**The ionisation energy and band gap of films that contain yttrium**

For each of 14 films that contain yttrium, the table gives the ionisation energy and band gap as calculated with PBEsol in Quantum ESPRESSO 7.5.

```
crystal,crystal structure,film,ionisation energy (eV),band gap (eV)
YTlBr4(010),Cmmm,10.5 Å,6.645,3.1
YAlO3(11-20),P3m1,9.9 Å,5.945,3.3
YOF(100),P4/nmm,3.8 Å,5.740,4.3
Y2HfGeO7(010),Cm,13.9 Å,5.681,3.7
LaYS3(11-20),P3m1,9.0 Å,4.886,2.2
Y2ScAlO6(11-20),P-6m2,5.3 Å,4.881,3.0
YCuO2(11-20),R-3m,3.5 Å,4.798,2.5
LaY3O6(010),Cm,3.7 Å,4.665,2.8
YHSe(11-20),P-6m2,5.7 Å,4.346,1.2
La2YCu3O6(110),C2/m,3.6 Å,4.055,1.8
Y2Al5In3N10(11-20),–,"8 Å, Y at the surface",3.679,1.5
YScAlN3(11-20),P3m1,9.5 Å,3.210,0.9
YSc4N5(110),I4/mmm,4.6 Å,3.002,0.2
YScN2(010),C2/m,8.3 Å,2.963,0.3
```

The ionisation energies and band gaps broadly rise together: crystals with a higher ionisation energy mostly show a larger band gap. The tendency does not hold for YTlBr4(010) and YOF(100). Here the crystal with the higher ionisation energy, YTlBr4(010) (6.645 eV against 5.740 eV), has the smaller band gap (3.1 eV against 4.3 eV). The highest ionisation energy in the table belongs to YTlBr4(010), at 6.645 eV, and the lowest to YScN2(010), at 2.963 eV. For the 4 crystals that contain nitrogen, the ionisation energy averages 3.213 eV. The remaining entries average 5.164 eV.